### Mean nearest-neighbour distance, density of states near the Fermi level and density of crystals that contain lead

This table covers mean nearest-neighbour distance, density of states near the Fermi level and density for 9 crystals that contain lead. The numbers come from calculations. They were run in VASP with PBE. The mean atomic mass is not a calculated result. It follows from the formula.

```
crystal    structure  mean nearest-neighbour distance (Å)  DOS within 0.2 eV of the Fermi level (states/eV per atom)  mean atomic mass (u)  density (g/cm³)
SrNb2PbO6     P4/mmm                                2.197                                                       0.32                 57.66             7.09
Zn6SnPbO2      Fm-3m                                2.371                                                       0.35                 75.02             7.42
GaPbO2      P6_3/mmc                                1.999                                                       0.46                 77.23             6.32
YPbPO         P4/mmm                                2.752                                                       0.20                 85.77             6.79
VPbAsN          P3m1                                2.262                                                       0.51                 86.77             7.54
VSnPbC          P3m1                                2.237                                                       0.80                 97.22             7.59
Pb2NCl          R-3m                                2.746                                                       0.11                115.96             8.31
Ge2Pb5C3        Imm2                                2.412                                                       0.17                121.73             8.36
GeSn2Pb2         R3m                                2.818                                                       0.21                144.89             6.53
```

Compare the density of states near the Fermi level with the mean nearest-neighbour distance. Crystals with a higher density of states near the Fermi level mostly have a smaller mean nearest-neighbour distance. This is a tendency, not a rule. An exception is VPbAsN compared with SrNb2PbO6. Its density of states near the Fermi level is higher: 0.51 states/eV per atom versus 0.32 states/eV per atom. Its mean nearest-neighbour distance is larger: 2.262 Å versus 2.197 Å.